For 14 crystals that contain fluorine, the band gaps were calculated with HSE03 using the unnamed plane-wave code. The results are collected in the following table. Structural relaxation was carried out separately, with PBEsol, before the present calculations. The column for mean atomic mass requires no calculation of the kind described above. It is determined by the formula.

```
crystal              mean atomic mass (u)  band gap (eV)
BaPbIClF2 (Pm)                       90.8            4.2
Ba2SrPbI2Cl2F4 (Pm)                  80.8            4.7
Cu6I3Br2F (P31m)                     78.4            1.4
Cu6I3BrF2 (P31m)                     73.3            0.9
Ba3In2O5F2 (I4/mmm)                  63.3            3.1
VCuBr2F (P2/m)                       58.7            2.4
VAsF (Cmmm)                          48.3            0.0
VCuCl2F (P2/m)                       40.9            2.8
YInF6 (P4/mmm)                       39.7            6.5
BaCa2F6 (P-3m1)                      36.8            8.7
LuSc2F9 (Cmmm)                       36.3            8.6
Y2ScInF12 (I-42m)                    35.3            7.6
SrCa2F6 (P-3m1)                      31.3            9.0
YSc2F9 (Cmmm)                        29.2            8.6
```

Crystals with a higher mean atomic mass tend to have a smaller band gap. BaPbIClF2 and VAsF run against this tendency. BaPbIClF2 has the higher mean atomic mass of the two (90.8 u against 48.3 u), yet its band gap is larger (4.2 eV against 0.0 eV). Averaged over the 3 crystals that contain scandium, the band gap is 8.3 eV. For the others the average is 4.0 eV.